**Computed density, volume per atom and maximum atomic spin moment for crystals of four elements**

In VASP, with rev-vdW-DF2, the density, volume per atom and maximum atomic spin moment were calculated for 13 crystals of four elements, and the table reports the results. Mean atomic masses in the table follow directly from the formulas and are not results of the calculations.

\begin{tabular}{lrrrr}
\hline
crystal & density (g/cm³) & volume per atom (Å³) & max. spin moment of an atom (μB) & mean atomic mass (u) \\
\hline
La2AlCoO6 (P4/mmm) & 7.0 & 10.9 & 0.48 & 45.97 \\
Cd2FeClO3 (P4/nmm) & 6.2 & 14.0 & 3.38 & 52.02 \\
Sr2FeClO3 (P4/nmm) & 4.8 & 15.6 & 3.42 & 44.93 \\
Cr2SeCl2O (Pmm2) & 4.0 & 18.6 & 3.05 & 44.98 \\
VW2SnS8 (Imm2) & 5.8 & 18.9 & 0.96 & 66.15 \\
MnBePCl (Cm) & 2.8 & 19.3 & 3.91 & 32.59 \\
Cr2SBr2O (Pmm2) & 4.3 & 20.2 & 2.96 & 51.98 \\
VGe2SbS5 (P3m1) & 4.4 & 20.3 & 1.95 & 53.14 \\
Co2NiBrCl5 (Cm) & 3.9 & 20.5 & 2.46 & 48.19 \\
HfVSe3S (P3m1) & 6.4 & 21.7 & 1.16 & 83.07 \\
V4Te6SeS (P3m1) & 6.4 & 23.5 & 0.86 & 90.03 \\
WMoBi2Br2 (P-6m2) & 10.0 & 23.8 & 0.44 & 142.93 \\
Re4Te6SeS (P3m1) & 9.4 & 23.9 & 0.35 & 135.12 \\
\hline
\end{tabular}

The density and the maximum atomic spin moment tend to move in opposite directions: crystals with a higher density mostly show a smaller maximum atomic spin moment. An exception is Sr2FeClO3 against Co2NiBrCl5: Sr2FeClO3 has the higher density of the two (4.8 g/cm³ against 3.9 g/cm³), yet its maximum atomic spin moment of 3.42 μB is larger than that of Co2NiBrCl5 (2.46 μB).